This table holds minimum direct gap, mean nearest-neighbour distance and density for 12 crystals of two elements. The values come from revPBE+D3(BJ) calculations in CP2K 2026.2. The mean atomic mass is not a calculated result but follows from the formula.

\begin{tabular}{lrrrrr}
\hline
crystal & structure & minimum direct gap (eV) & mean nearest-neighbour distance (Å) & density (g/cm³) & mean atomic mass (u) \\
\hline
Na2O & Pn-3m & 0.792 & 2.1708 & 1.634 & 21 \\
AlCl3 & C2/m & 5.197 & 2.3217 & 2.580 & 33 \\
CO2 & Ima2 & 7.062 & 1.3953 & 2.590 & 15 \\
MgF2 & fluorite & 6.940 & 2.1710 & 3.284 & 21 \\
AlN & zinc blende & 4.470 & 1.8765 & 3.345 & 20 \\
BN & wurtzite & 8.361 & 1.5538 & 3.542 & 12 \\
BN & NiAs type & 5.334 & 1.7418 & 3.900 & 12 \\
LaCl3 & P6\_3/m & 4.595 & 2.9387 & 3.916 & 61 \\
Al2O3 & R-3c & 6.338 & 1.8529 & 4.008 & 20 \\
CdCl2 & R-3m & 3.680 & 2.6561 & 4.129 & 61 \\
AlN & rock salt & 6.195 & 1.9992 & 4.259 & 20 \\
GaN & rock salt & 2.712 & 2.1184 & 7.312 & 42 \\
\hline
\end{tabular}

The highest density belongs to GaN, the lowest to Na2O. There is no evident relation between density and mean atomic mass in these data. BN (NiAs type) and LaCl3 have nearly the same density (3.900 g/cm³ and 3.916 g/cm³) but clearly different mean atomic mass: 12 u against 61 u.